For 9 crystals that contain silicon, the table reports maximum zone-centre phonon frequency without LO shift, elastic constant C11 and formation energy as obtained from calculations with SevenNet-l3i5. These calculations were carried out in SevenNet 0.13.0.

```json
[
  {"crystal": "Si3N4", "structure": "P6_3/m", "max. phonon at Γ, no LO shift (cm⁻¹)": 1017.28, "C11 (GPa)": 385.38, "formation energy (eV/atom)": -1.137},
  {"crystal": "LiZrSiAs", "structure": "P4/nmm", "max. phonon at Γ, no LO shift (cm⁻¹)": 399.83, "C11 (GPa)": 165.62, "formation energy (eV/atom)": -0.802},
  {"crystal": "TaNbSiC", "structure": "R3m", "max. phonon at Γ, no LO shift (cm⁻¹)": 549.04, "C11 (GPa)": 264.96, "formation energy (eV/atom)": -0.575},
  {"crystal": "Ir8Si7Ge", "structure": "R3", "max. phonon at Γ, no LO shift (cm⁻¹)": 379.37, "C11 (GPa)": 299.08, "formation energy (eV/atom)": -0.546},
  {"crystal": "FePdSi4", "structure": "R-3m", "max. phonon at Γ, no LO shift (cm⁻¹)": 408.01, "C11 (GPa)": 157.88, "formation energy (eV/atom)": -0.407},
  {"crystal": "BaAl4Si3", "structure": "P4/mmm", "max. phonon at Γ, no LO shift (cm⁻¹)": 309.13, "C11 (GPa)": 48.84, "formation energy (eV/atom)": -0.155},
  {"crystal": "TaNbSi3C5", "structure": "P3m1", "max. phonon at Γ, no LO shift (cm⁻¹)": 810.19, "C11 (GPa)": 313.04, "formation energy (eV/atom)": -0.078},
  {"crystal": "SiGeSn2", "structure": "P3m1", "max. phonon at Γ, no LO shift (cm⁻¹)": 299.38, "C11 (GPa)": 68.46, "formation energy (eV/atom)": 0.135},
  {"crystal": "Ni2OsSi", "structure": "Heusler", "max. phonon at Γ, no LO shift (cm⁻¹)": 166.57, "C11 (GPa)": 157.85, "formation energy (eV/atom)": 0.170}
]
```

Across the table, the maximum zone-centre phonon frequency without LO shift is highest for Si3N4 and lowest for Ni2OsSi. The two values are 1017.28 cm⁻¹ and 166.57 cm⁻¹. The data show a tendency for the elastic constant C11 and the maximum zone-centre phonon frequency without LO shift to move together. A crystal with a higher elastic constant C11 mostly has a higher maximum zone-centre phonon frequency without LO shift.

Ir8Si7Ge runs against this tendency when compared with FePdSi4. Its elastic constant C11 is higher, with 299.08 GPa as opposed to 157.88 GPa. Its maximum zone-centre phonon frequency without LO shift, however, is lower, with 379.37 cm⁻¹ as opposed to 408.01 cm⁻¹. A further exception is Ni2OsSi, which has a higher elastic constant C11 than BaAl4Si3 (157.85 GPa against 48.84 GPa). Its maximum zone-centre phonon frequency without LO shift, however, is lower, at 166.57 cm⁻¹ against 309.13 cm⁻¹.